# Calculated mean nearest-neighbour distance and density of states near the Fermi level of single layers

Calculations with RPBE in GPAW gave the mean nearest-neighbour distance and density of states near the Fermi level of 8 single layers, which the table reports.

```
crystal  mean nearest-neighbour distance (Å)  DOS within 0.2 eV of the Fermi level (states/eV per atom)
ReTe2                                  2.715                                                        0.7
ReMoS4                                 2.404                                                        0.6
ReMoSe4                                2.534                                                        0.5
TiTe2                                  2.802                                                        0.5
TiTeS                                  2.561                                                        0.4
SnTeS                                  2.772                                                        0.4
ReMoTe4                                2.713                                                        0.4
Re2SeS3                                2.429                                                        0.3
```

The density of states near the Fermi level ranges from 0.3 states/eV per atom for Re2SeS3 to 0.7 states/eV per atom for ReTe2. The density of states near the Fermi level and the mean nearest-neighbour distance appear unrelated in these data.